For 14 crystals of space group I4/mmm, the minimum optical phonon frequency, elastic constant C11 and elastic constant C33 come from calculations with PET-OMAD-S in UPET. The table collects them.

| crystal | min. optical phonon at Γ (cm⁻¹) | C11 (GPa) | C33 (GPa) |
|---|---|---|---|
| AlTl5Bi6 | 22.0 | 56 | 49 |
| SrCd2Si2 | 52.2 | 94 | 97 |
| LaRu2P2 | 79.6 | 287 | 104 |
| SrAg2Si2 | 87.6 | 135 | 134 |
| YPd2Si2 | 107.6 | 191 | 209 |
| Ta2NbC3 | 109.6 | 488 | 605 |
| HfTa3C4 | 113.7 | 631 | 638 |
| Hf2TiN3 | 121.8 | 480 | 500 |
| Hf2NbC3 | 125.1 | 458 | 561 |
| CsO2 | 126.5 | 32 | 71 |
| ScCu2 | 163.3 | 134 | 179 |
| TaNi2 | 169.3 | 265 | 407 |
| SrC2 | 186.6 | 91 | 192 |
| Li2BC2 | 280.8 | 27 | 263 |

The elastic constant C33 and the elastic constant C11 tend to rise together. A higher elastic constant C33 usually comes with a higher elastic constant C11. Li2BC2 and LaRu2P2 break the tendency. With 263 GPa, Li2BC2 has a higher elastic constant C33 than LaRu2P2, which has 104 GPa. Yet the elastic constant C11 of Li2BC2, 27 GPa, is lower than that of LaRu2P2, 287 GPa.